The table lists mean nearest-neighbour distance and effective hole mass for 12 crystals that contain oxygen, calculated with PBE+D3(BJ) in the unnamed plane-wave code.

```
crystal	mean nearest-neighbour distance (Å)	hole mass (mₑ)
V2O5 (P2_1/m)	1.70	2.8
HfTi2GeO8 (Pmm2)	1.90	2.4
WMoO4 (P-6m2)	2.04	0.5
ZnSnO2 (P2_1/m)	2.05	1.4
LiSbO2 (P3m1)	2.10	0.4
RbO (Immm)	2.17	2.7
CsRb5O6 (Imm2)	2.17	2.5
Cs5RbO6 (Imm2)	2.21	1.8
CsO (Immm)	2.23	1.7
PbO (Pbcm)	2.26	2.2
Cd2Bi2BrClO4 (Pm)	2.28	2.1
Bi4S3O3 (C2)	2.37	0.5
```

Bi4S3O3 has the largest mean nearest-neighbour distance in the table, 2.37 Å, and V2O5 the smallest, 1.70 Å. No clear relation between mean nearest-neighbour distance and effective hole mass appears in this table.